Below, 15 crystals of two elements are listed together with their maximum atomic spin moment and mean nearest-neighbour distance, which were obtained from TPSS calculations in VASP 6.6.1. The values of mean atomic mass were obtained from the formula, not from the calculations.

```
crystal,structure,mean atomic mass (u),max. spin moment of an atom (μB),mean nearest-neighbour distance (Å)
MnO,wurtzite,35.47,4.5,2.07
FeO,rock salt,35.92,3.6,2.14
BeCo,CsCl type,33.97,0.3,2.23
Fe3Si,Fm-3m,48.91,2.5,2.40
FeCo,CsCl type,57.39,2.8,2.44
AlFe3,Fm-3m,48.63,2.3,2.47
FeNi,P4/mmm,57.27,2.6,2.49
PrO,rock salt,78.45,2.1,2.50
MnSe,I-4m2,66.95,4.2,2.52
Ni3Pt,Cu3Au type,92.79,0.7,2.56
NiAu,R-3m,127.83,0.5,2.67
CoAu,P4/mmm,127.95,1.9,2.72
ErP,rock salt,99.12,2.7,2.80
VAu3,Cu3Au type,160.46,2.5,2.89
TbSe,rock salt,118.95,5.4,2.91
```

Of all entries, TbSe has the largest maximum atomic spin moment, at 5.4 μB, while BeCo has the smallest, at 0.3 μB. The values show no evident connection between the maximum atomic spin moment and the mean atomic mass. Among the crystals, 3 contain nickel. Their mean maximum atomic spin moment is 1.3 μB, against 2.9 μB for the remainder.